# Calculated density, minimum optical phonon frequency and mean nearest-neighbour distance for crystals that contain nitrogen

Calculated density, minimum optical phonon frequency and mean nearest-neighbour distance of 6 crystals that contain nitrogen. Method PET-OMat-S+D3(BJ), program UPET. The mean atomic mass is not a calculated result. It follows from the formula.

```
crystal	mean atomic mass (u)	density (g/cm³)	min. optical phonon at Γ (cm⁻¹)	mean nearest-neighbour distance (Å)
Zr2SN2 (P-3m1)	48.5	5.63	158	2.2597
Ga3As2N (I-4m2)	62.2	5.57	65	2.2493
AlGa2N3 (P-3m1)	34.7	6.36	139	2.0738
NaFeN (P6_3mc)	30.9	4.10	55	2.0503
B2PN (P-6m2)	16.7	2.14	-221	1.6855
InB3N4 (Imm2)	25.4	3.64	-307	1.5249
```

Mean nearest-neighbour distance and minimum optical phonon frequency tend to rise together in this table. An exception is Ga3As2N: its mean nearest-neighbour distance is larger than that of AlGa2N3 (2.2493 Å against 2.0738 Å), yet its minimum optical phonon frequency is lower (65 cm⁻¹ against 139 cm⁻¹). The phonon frequencies include negative values. These mark imaginary modes, so the structure is not stable in this form.